**Calculated maximum gap near the Fermi level, distance to the site's neighbours, change in volume per atom and maximum atomic spin moment of point defects in crystals that contain zinc**

The 7 point defects in crystals that contain zinc in the table below are compared by their maximum gap near the Fermi level, distance to the site's neighbours, change in volume per atom and maximum atomic spin moment, which were computed with the unnamed plane-wave code at the PBEsol level.

```
crystal   crystal structure                                                                 defect  max. gap near the Fermi level (eV)  mean distance to neighbours (Å)  change in volume (%)  max. spin moment of an atom (μB)
ZnSiO3                 Imm2                                                                16.7% N                               1.788                            1.814                   1.7                             0.460
ZnWO4                  P2/c                                              N-doped, cell of 24 atoms                               2.160                            1.862                   0.7                             0.452
MgZnO2               Pmc2_1                                             Cu-doped, cell of 32 atoms                               1.112                            1.980                  −0.1                             0.580
MgZn3O4                  Cm  Mn-doped, −2.4% biaxial strain in the (11-20) plane, cell of 32 atoms                               0.342                            2.001                   0.5                             3.750
Mg3Zn2O5               R-3m                                              N-doped, cell of 40 atoms                               2.113                            2.113                   0.3                             0.425
ZnS                  P6_3mc                                             Ni-doped, cell of 32 atoms                               1.224                            2.237                  −1.0                             1.178
ZnTe               wurtzite                                             Cr-doped, cell of 36 atoms                               0.713                            2.654                   0.2                             3.613
```

Crystals with a larger maximum gap near the Fermi level tend to have a smaller maximum atomic spin moment, although this is a general tendency and not a strict rule. When N-doped ZnWO4 and N-doped Mg3Zn2O5 are compared, the tendency is reversed: N-doped ZnWO4 has the larger maximum gap near the Fermi level, 2.160 eV against 2.113 eV, yet its maximum atomic spin moment is larger, 0.452 μB against 0.425 μB. At 2.160 eV, the maximum gap near the Fermi level of N-doped ZnWO4 is the largest in the table, whereas Mn-doped MgZn3O4 has the smallest maximum gap near the Fermi level, with 0.342 eV.